The following table gives density, Fermi velocity, density of states near the Fermi level and mean nearest-neighbour distance for 7 crystals of three elements. The values were obtained from r2SCAN calculations performed with VASP.

| crystal | structure | density (g/cm³) | mean Fermi velocity (×10⁵ m/s) | DOS within 0.2 eV of the Fermi level (states/eV per atom) | mean nearest-neighbour distance (Å) |
|---|---|---|---|---|---|
| VO2F | P4/mmm | 3.386 | 2.66 | 0.2 | 1.83 |
| V2SiC | R-3m | 5.159 | 2.85 | 0.9 | 2.17 |
| TiRuSi2 | P4/mmm | 6.340 | 4.84 | 0.5 | 2.65 |
| NiPdSi2 | P4mm | 7.156 | 6.51 | 0.3 | 2.35 |
| GaAuTe2 | C2/m | 8.903 | 8.44 | 0.5 | 2.89 |
| InCuAg | I4mm | 9.401 | 12.63 | 0.2 | 2.73 |
| WMoC2 | Pmm2 | 12.101 | 5.04 | 0.2 | 2.20 |

As a rule, though not without exception, the crystals with a larger mean nearest-neighbour distance also show a higher Fermi velocity. The tendency does not hold for TiRuSi2 compared with NiPdSi2. Although the mean nearest-neighbour distance of TiRuSi2 is larger, 2.65 Å as opposed to 2.35 Å, its Fermi velocity of 4.84 ×10⁵ m/s is lower than the 6.51 ×10⁵ m/s of NiPdSi2. Among the crystals listed, GaAuTe2 has the largest mean nearest-neighbour distance (2.89 Å) and VO2F the smallest (1.83 Å).